Table of elastic constant C44 and Young's modulus for crystals of space group P-6m2

The following table covers 16 crystals of space group P-6m2 and gives their elastic constant C44 and Young's modulus as calculated with MACE-MPA-0 in MACE.

| crystal | C44 (GPa) | Young's modulus (GPa) |
|---|---|---|
| CaCdAsCl | 10.0 | 35.1 |
| GaInPt4 | 13.1 | 65.0 |
| BaSrZn2Ge2 | 23.1 | 66.1 |
| Cu3Au3Sn2 | 28.4 | 27.7 |
| Ga2Cu3Ag3 | 28.4 | 76.1 |
| Al2GaInS6 | 34.3 | 51.8 |
| Li2SnPbO4 | 35.6 | 51.2 |
| SiGe3 | 38.5 | 112.2 |
| Mn3Fe3Sn2 | 38.8 | 109.4 |
| VMoAs2 | 40.4 | 130.7 |
| Cu3Ru | 52.5 | 155.3 |
| AlCo2Ni | 73.9 | 207.8 |
| TaCo6W | 90.3 | 286.9 |
| NbRu6Mo | 113.4 | 334.0 |
| Zr6AlSiC4 | 121.3 | 282.5 |
| W3Mo5N8 | 205.6 | 565.6 |

The Young's modulus ranges from 27.7 GPa for Cu3Au3Sn2 up to 565.6 GPa for W3Mo5N8. A higher Young's modulus usually goes with a higher elastic constant C44 in this set. One exception is BaSrZn2Ge2 compared with Li2SnPbO4. Its Young's modulus is higher (66.1 GPa against 51.2 GPa), while its elastic constant C44 is lower (23.1 GPa against 35.6 GPa). Cu3Au3Sn2 and GaInPt4 form another counterexample. GaInPt4 carries the higher Young's modulus of the two, 65.0 GPa to 27.7 GPa, yet GaInPt4 ends up with a lower elastic constant C44, 13.1 GPa versus 28.4 GPa.